Computed formation energy, mean nearest-neighbour distance and density across crystals of space group R-3m that contain silver

Using the unnamed code with r2SCAN, we computed the formation energy, mean nearest-neighbour distance and density for a set of 15 crystals of space group R-3m that contain silver, listed in the table that follows. The mean atomic mass listed for each crystal is fixed by its formula and is not an outcome of the calculations.

\begin{tabular}{lrrrr}
\hline
crystal & mean atomic mass (u) & formation energy (eV/atom) & mean nearest-neighbour distance (Å) & density (g/cm³) \\
\hline
In2Ag3 & 111 & 0.027 & 2.84 & 9.303 \\
Ag6Au7 & 156 & 0.005 & 2.78 & 13.930 \\
LiInAg6O4 & 69 & -0.387 & 2.02 & 6.409 \\
La2Ag17 & 111 & -0.099 & 2.85 & 9.316 \\
Ag4Te3 & 116 & -0.018 & 2.89 & 7.825 \\
Al2Cu3Ag3 & 71 & -0.035 & 2.59 & 8.200 \\
GaAgO2 & 52 & -1.423 & 2.02 & 7.270 \\
LiAgCl2 & 46 & -1.338 & 2.64 & 4.012 \\
Ag5I2N & 101 & 0.293 & 2.60 & 7.339 \\
Ag5Pt3 & 141 & -0.047 & 2.82 & 14.328 \\
YAgO2 & 57 & -2.491 & 2.11 & 5.759 \\
CuAg3O2 & 70 & -0.259 & 1.94 & 7.005 \\
NiAg & 83 & 0.329 & 2.69 & 9.943 \\
AgMo & 102 & 0.565 & 2.75 & 10.418 \\
AgSn & 113 & 0.129 & 2.95 & 8.620 \\
\hline
\end{tabular}

AgMo stands out with the highest formation energy in the table (0.565 eV/atom), and YAgO2 has the lowest formation energy (-2.491 eV/atom). Crystals with a higher density mostly have a higher formation energy as well, though the trend is not strict. Not every crystal fits, though. Ag5Pt3 has a density of 14.328 g/cm³ against 7.339 g/cm³ for Ag5I2N, but its formation energy, at -0.047 eV/atom, is lower than the 0.293 eV/atom of Ag5I2N. We also see an exception in La2Ag17 compared with Ag4Te3. At 9.316 g/cm³, La2Ag17 has a higher density than Ag4Te3 (7.825 g/cm³), but a lower formation energy (-0.099 eV/atom against -0.018 eV/atom). The 4 crystals that contain oxygen have a mean formation energy of -1.140 eV/atom, compared with -0.017 eV/atom for the rest. The density hardly separates GaAgO2 from Ag5I2N (7.270 g/cm³ against 7.339 g/cm³), while the formation energy does, at -1.423 eV/atom and 0.293 eV/atom.